The table below lists the minimum optical phonon frequency, density and maximum zone-centre phonon frequency without LO shift of 10 crystals of space group Fmm2, as calculated with PET-OMAD-S in UPET 0.3.1. While the other values are calculated, the mean atomic mass is simply obtained from the chemical formula.

```
crystal,min. optical phonon at Γ (cm⁻¹),density (g/cm³),mean atomic mass (u),"max. phonon at Γ, no LO shift (cm⁻¹)"
Na3As2PCl2,-121,2.78,40.1,468.54
Na3As2PBr2,-62,2.92,51.2,631.43
In4Te2SeS,-28,6.06,103.2,290.97
Mg2Hg2Te3Se,15,5.87,113.9,267.23
Cs2Au2Br3Cl3,21,5.40,100.6,329.40
Cs2Ag2Br3Cl3,23,4.72,82.8,289.58
Cs2Cu2Br3Cl3,38,4.44,73.9,363.69
GaInAg2Te4,40,5.99,113.8,203.66
Al3GaAs2N2,118,4.29,41.1,547.56
W3Si5Ge,133,10.35,85.0,413.33
```

As a broad tendency, the crystals with a higher mean atomic mass are the ones with a lower maximum zone-centre phonon frequency without LO shift, though not in every case. The tendency does not hold for Na3As2PBr2 and Na3As2PCl2. Here the crystal with the higher mean atomic mass is Na3As2PBr2 (51.2 u against 40.1 u), but the maximum zone-centre phonon frequency without LO shift of Na3As2PBr2 (631.43 cm⁻¹) is higher than that of Na3As2PCl2 (468.54 cm⁻¹). With one element stepping down its group through Cs2Cu2Br3Cl3 363.69 cm⁻¹, Cs2Ag2Br3Cl3 289.58 cm⁻¹, Cs2Au2Br3Cl3 329.40 cm⁻¹, the maximum zone-centre phonon frequency without LO shift follows no single direction. Of the crystals in the table, Na3As2PBr2 has the highest maximum zone-centre phonon frequency without LO shift, at 631.43 cm⁻¹, and GaInAg2Te4 the lowest maximum zone-centre phonon frequency without LO shift, at 203.66 cm⁻¹. For the 3 entries that contain arsenic, the maximum zone-centre phonon frequency without LO shift averages 549.18 cm⁻¹, compared with 308.27 cm⁻¹ for all other entries. A negative value among the phonon frequencies below marks an imaginary mode, which tells us that the crystal is not stable in this form.